### Table of change in volume per atom, distance to the site's neighbours and density of states near the Fermi level for zirconium-doped crystals that contain nitrogen

For 8 zirconium-doped crystals that contain nitrogen I computed the change in volume per atom, distance to the site's neighbours and density of states near the Fermi level with r2SCAN. The calculations were carried out in VASP 6.6.1, and the table summarizes the results.

<table>
<tr><th>crystal</th><th>crystal structure</th><th>defect</th><th>change in volume (%)</th><th>mean distance to neighbours (Å)</th><th>DOS within 0.4 eV of the Fermi level (states/eV per atom)</th></tr>
<tr><td>ScN</td><td>rock salt</td><td>Zr-doped, cell of 32 atoms</td><td>0.217</td><td>2.238</td><td>0.1</td></tr>
<tr><td>Hf2Ta2CN3</td><td>P-6m2</td><td>Zr-doped, cell of 32 atoms</td><td>0.279</td><td>2.294</td><td>0.3</td></tr>
<tr><td>HfWCN</td><td>P3m1</td><td>Zr-doped, cell of 36 atoms</td><td>0.228</td><td>2.336</td><td>0.4</td></tr>
<tr><td>Ta2NbN3</td><td>P-6</td><td>Zr-doped, cell of 36 atoms</td><td>0.520</td><td>2.104</td><td>0.1</td></tr>
<tr><td>HfTi3C3N</td><td>R3m</td><td>Zr-doped, cell of 32 atoms</td><td>0.321</td><td>2.252</td><td>0.2</td></tr>
<tr><td>Hf2CN</td><td>R-3m</td><td>Zr-doped, cell of 28 atoms</td><td>0.367</td><td>2.316</td><td>0.2</td></tr>
<tr><td>Hf5N4</td><td>R-3m</td><td>Zr-doped, cell of 36 atoms</td><td>0.259</td><td>2.297</td><td>0.4</td></tr>
<tr><td>HfTi2CN2</td><td>P3m1</td><td>Zr-doped, cell of 24 atoms</td><td>0.417</td><td>2.264</td><td>0.4</td></tr>
</table>

I observe a general tendency for the distance to the site's neighbours to be larger in crystals whose density of states near the Fermi level is higher, with some exceptions. This does not hold for Zr-doped HfTi2CN2 and Zr-doped Hf2CN. Although Zr-doped HfTi2CN2 has the higher density of states near the Fermi level (0.4 states/eV per atom against 0.2 states/eV per atom), its distance to the site's neighbours (2.264 Å) is smaller than that of Zr-doped Hf2CN (2.316 Å). Of the crystals in the table, 5 contain carbon. Their distance to the site's neighbours averages 2.292 Å, against 2.213 Å for all others. The calculated distance to the site's neighbours is smallest for Zr-doped Ta2NbN3, with 2.104 Å, and largest for Zr-doped HfWCN, with 2.336 Å.